### Computed values for crystals of space group P3m1: refractive indices at 589 nm with excitons

For 6 crystals of space group P3m1, the refractive indices at 589 nm with excitons were calculated with HSE06+BSE using VASP and are given below. The structures used here were not relaxed with the same method. They had been relaxed with r2SCAN first. The mean atomic mass comes straight from the formula. It is not an output of the calculations.

```
crystal,"refractive index at 589 nm, with excitons",mean atomic mass (u)
AlB2N3,2.260,15.1
YAgS2,2.785,65.2
ZrZnN2,2.985,46.2
Y2AlGaN4,2.667,41.3
Mg2SeS,2.355,39.9
Sc2AlGaN4,2.507,30.3
```

The mean atomic mass and the refractive index at 589 nm with excitons tend to rise together in this table. A crystal with a higher mean atomic mass will most often have a higher refractive index at 589 nm with excitons. A few may break the pattern. Here is a case that breaks the rule. YAgS2 has a mean atomic mass of 65.2 u, ZrZnN2 one of 46.2 u. So the mean atomic mass is higher for YAgS2. Its refractive index at 589 nm with excitons is 2.785, though, and that is lower than 2.985 for ZrZnN2.